# Degrees of spin polarisation near the Fermi level for a set of crystals of three elements

The table below lists the degrees of spin polarisation near the Fermi level of 21 crystals of three elements, calculated with PBEsol in GPAW 26.7.0. It should be kept in mind that the mean atomic mass follows from the formula and is therefore not an outcome of the calculations.

| crystal | structure | mean atomic mass (u) | degree of spin polarisation (%) |
|---|---|---|---|
| Co4NiRu3 | Amm2 | 74.7 | 3 |
| MnCoNi | P3m1 | 57.5 | 3 |
| HfTiAg3 | P4mm | 110.0 | 5 |
| Co3Rh3W2 | Amm2 | 106.7 | 7 |
| MnCr3S4 | P2/m | 42.4 | 9 |
| MnNi3N | P4/mmm | 49.0 | 11 |
| Co2IN | P3m1 | 64.7 | 12 |
| MnInO3 | P6_3/mmc | 43.6 | 17 |
| Co3Ge2Te2 | R-3m | 82.5 | 27 |
| NbCrSe4 | Cmmm | 76.8 | 29 |
| Fe3Co3Ni2 | Pmmm | 57.7 | 42 |
| Fe2NF | R-3m | 36.2 | 50 |
| TiCr3N4 | Pm-3m | 32.5 | 52 |
| InFe2Sb | P2_1 | 87.1 | 55 |
| Fe3Co4Pt | P4/mmm | 74.8 | 57 |
| MnFeB2 | Pmc2_1 | 33.1 | 60 |
| FeCoPt | Imm2 | 103.3 | 62 |
| CoCu4Ag | R-3m | 70.2 | 64 |
| FeRh2Sn | Heusler | 95.1 | 69 |
| TiNbO4 | P-4m2 | 34.1 | 84 |
| Mn2CoGe | F-43m | 60.4 | 98 |

Averaged over the 4 crystals that contain nickel, the degree of spin polarisation near the Fermi level is 15 %. For the others, the mean is 45 %. There is no evident relation in this table between the degree of spin polarisation near the Fermi level of a crystal and its mean atomic mass.